Each row of the table is one of 8 films that contain nitrogen. The columns give the density of states near the Fermi level and work function. All entries were obtained with vdW-DF in SIESTA. Before these calculations, all structures were relaxed with PBEsol.

```
crystal,crystal structure,film,DOS within 0.2 eV of the Fermi level (states/eV per atom),work function (eV)
Zr3HfN4(11-20),P-6m2,6.3 Å,0.580,3.21
Sr3MnN3(0001),P6_3/m,7.8 Å,0.563,1.77
Ta2WCN2(010),Amm2,5.8 Å,0.517,4.10
HfTi2N3(10-10),P-3m1,10.6 Å,0.448,3.78
HfTiNbN3(010),Imm2,8.7 Å,0.431,2.57
TiN(001),rock salt,16.8 Å,0.421,2.80
Sc2CuGeN4(11-20),P-6m2,5.1 Å,0.304,3.87
SrZn2N2(110),P2/m,5.1 Å,0.063,2.17
```

In this table, the density of states near the Fermi level does not follow the work function in any clear way.